# Maximum atomic spin moment, degree of spin polarisation near the Fermi level, lattice parameter a and Fermi velocity of crystals with the half-Heusler structure

Below are 8 crystals with the half-Heusler structure with their maximum atomic spin moment, degree of spin polarisation near the Fermi level, lattice parameter a and Fermi velocity. All values were calculated with PBEsol using Quantum ESPRESSO.

| crystal | max. spin moment of an atom (μB) | degree of spin polarisation (%) | a (Å) | mean Fermi velocity (×10⁵ m/s) |
|---|---|---|---|---|
| MnHgSi | 3.97 | 36.5 | 6.14 | 5.396 |
| MnAgSi | 3.78 | 66.3 | 5.92 | 8.811 |
| MnAuSi | 3.74 | 97.5 | 5.91 | 9.795 |
| MnPtSi | 3.08 | 65.9 | 5.74 | 5.547 |
| MnCoSb | 3.01 | 95.9 | 5.73 | 3.554 |
| CoCuPt | 1.96 | 73.2 | 5.55 | 2.345 |
| VWSi | 1.00 | 6.6 | 5.84 | 3.263 |
| NiCuPt | 0.70 | 74.7 | 5.54 | 1.718 |

Maximum atomic spin moment and lattice parameter a tend to rise together in this table. Compare MnCoSb with VWSi: maximum atomic spin moment 3.01 μB against 1.00 μB, lattice parameter a 5.73 Å against 5.84 Å. The maximum atomic spin moment of MnCoSb is larger, yet its lattice parameter a is smaller. Averaged over the 5 crystals that contain silicon, the lattice parameter a is 5.91 Å. For the remaining crystals it is 5.61 Å.